Using Quantum ESPRESSO 7.5, the band gap, volume per atom and formation energy of the 10 crystals that contain potassium collected in this table were computed with PBE. The column of mean atomic masses is derived from the formulas rather than computed.

```
crystal,structure,mean atomic mass (u),band gap (eV),volume per atom (Å³),formation energy (eV/atom)
CsKNaScF6,Pmmm,35.39,4.825,17.25,-3.26
K2HfCl6,Fm-3m,52.15,4.151,29.80,-2.01
KBaI3,R-3,111.43,4.109,53.95,-1.81
KZrCuS3,Cmcm,48.34,0.626,22.02,-1.29
K2Sr8Si3S5,Fmm2,56.87,0.000,30.43,-1.00
K2PtI6,Fm-3m,114.96,0.386,40.92,-0.89
KAg3O2,P-3m1,65.78,1.229,23.93,-0.35
KPH2,P2_1/m,18.02,2.134,20.90,-0.29
KC8,Fddd,15.02,0.000,12.72,-0.15
K2Ba3Sr3,R3m,94.13,0.000,62.57,0.10
```

The smallest volume per atom is found for KC8 (12.72 Å³), the largest volume per atom for K2Ba3Sr3 (62.57 Å³). Crystals with a higher mean atomic mass tend to have a larger volume per atom as well. One deviation concerns K2PtI6 and K2Ba3Sr3, where the mean atomic mass is higher for K2PtI6 (114.96 u, compared with 94.13 u for K2Ba3Sr3) but the volume per atom of K2PtI6 (40.92 Å³) is smaller than that of K2Ba3Sr3 (62.57 Å³). With PBE, the calculated volumes tend to be slightly too large, which makes the densities slightly too low.